Using the unnamed code with r2SCAN, the bulk modulus and lattice parameter a were calculated for 13 crystals with the Heusler structure, and the results are collected below.

```
crystal,bulk modulus (GPa),a (Å)
V2FeW,250.4,5.9244
Al2RhOs,234.3,5.9724
ZnFeCo2,179.7,5.6687
AlGaNi2,178.0,5.7369
MnNi2Sn,152.5,6.0201
MnNi2Sb,148.5,6.0291
LiAl2Rh,130.0,5.9929
LiGa2Rh,123.5,6.0071
LiZn2Rh,116.8,5.9581
LiIn2Rh,102.6,6.4642
Li2TiAl,62.0,6.1718
Ac2ZnSn,46.8,8.0336
Ac2ZnPb,44.6,8.1059
```

In general, the lattice parameter a is smaller where the bulk modulus is higher, although the trend is not strict. MnNi2Sn and LiZn2Rh run against this tendency. The bulk modulus of MnNi2Sn is higher (152.5 GPa against 116.8 GPa), yet its lattice parameter a is larger (6.0201 Å against 5.9581 Å). A further exception concerns V2FeW and ZnFeCo2. V2FeW has the higher bulk modulus (250.4 GPa against 179.7 GPa), yet its lattice parameter a (5.9244 Å) is larger than that of ZnFeCo2 (5.6687 Å).